# Films with (11-20) faces: band gap and electron affinity

This table gives 9 films with (11-20) faces and their band gap and electron affinity. All values come from WC calculations run in SIESTA. The calculations used structures relaxed beforehand with PBEsol.

| crystal | crystal structure | film | band gap (eV) | electron affinity (eV) |
|---|---|---|---|---|
| Y2ScAlO6(11-20) | P-6m2 | 5.3 Å | 3.17 | 1.551 |
| AlCuO2(11-20) | P6_3/mmc | 7.1 Å | 1.61 | 3.278 |
| Si3Sn(11-20) | R3m | 8.1 Å, H-capped | 1.10 | 3.502 |
| AlGa4AsP4(11-20) | R3m | 3.9 Å | 1.84 | 3.682 |
| InBSbP(11-20) | P3m1 | 7.8 Å | 0.83 | 3.848 |
| Ga3InC3(11-20) | P-6m2 | 3.4 Å | 0.52 | 4.004 |
| Al2SbP(11-20) | P3m1 | 6.1 Å | 0.47 | 4.497 |
| GaInN2(11-20) | P3m1 | 10.1 Å | 0.83 | 4.524 |
| Al4GaAs2P3(11-20) | R3m | 5.9 Å | 0.27 | 5.069 |

The electron affinity and the band gap tend to move in opposite directions. A larger electron affinity usually goes with a smaller band gap. The tendency does not hold for GaInN2(11-20) and Ga3InC3(11-20). The electron affinity of GaInN2(11-20) is larger: 4.524 eV against 4.004 eV. But its band gap is larger: 0.83 eV against 0.52 eV.

The 4 crystals that contain gallium have a mean electron affinity of 4.320 eV. The others have a mean of 3.335 eV. Of the crystals in the table, Al4GaAs2P3(11-20) has the largest electron affinity, at 5.069 eV. Y2ScAlO6(11-20) has the smallest, at 1.551 eV.